### Point defects in crystals that contain gallium: defect formation energy and gap between filled and empty levels

The defect formation energy and gap between filled and empty levels shown for the following 10 point defects in crystals that contain gallium were obtained by calculation, with PBEsol as the method and VASP as the code.

```
crystal     crystal structure                                                               defect  defect formation energy (eV)  gap between filled and empty levels (eV)
ScAl3Ga2N6                 Cm                    Sc-on-Ga antisite (site 1 of 2), cell of 36 atoms                          −2.0                                      3.27
GaAlP2                  I-42d                                  Ga-on-Al antisite, cell of 32 atoms                           0.3                                      1.47
GaIn3O6                    R3                                  In-on-Ga antisite, cell of 40 atoms                           0.8                                      1.36
AlGa4As5                  I-4                                  Al-on-Ga antisite, cell of 30 atoms                          −0.2                                      0.74
Ga2AsP                  P-4m2                                  As-on-Ga antisite, cell of 32 atoms                           2.2                                      0.21
AlGaInAs3                  Pm                           As vacancy (site 2 of 6), cell of 23 atoms                           2.9                                      0.00
AlGa3GeO8                  Cm                                     H interstitial, cell of 27 atoms                           1.5                                      0.00
AlGaSbP                  P3m1                                   Sb-on-P antisite, cell of 36 atoms                           0.4                                      0.00
Ga2SbP                  P-4m2  Sb vacancy, +1% biaxial strain in the (001) plane, cell of 31 atoms                           2.0                                      0.00
GaP                      R-3m                                     H interstitial, cell of 29 atoms                           1.6                                      0.00
```

On the whole, the defect formation energy and the gap between filled and empty levels move in opposite directions: a higher defect formation energy mostly goes with a smaller gap between filled and empty levels. The trend does not hold for the As-on-Ga antisite in Ga2AsP and the H interstitial in AlGa3GeO8. Although the As-on-Ga antisite in Ga2AsP has a higher defect formation energy (2.2 eV versus 1.5 eV), its gap between filled and empty levels is larger, at 0.21 eV compared with 0.00 eV.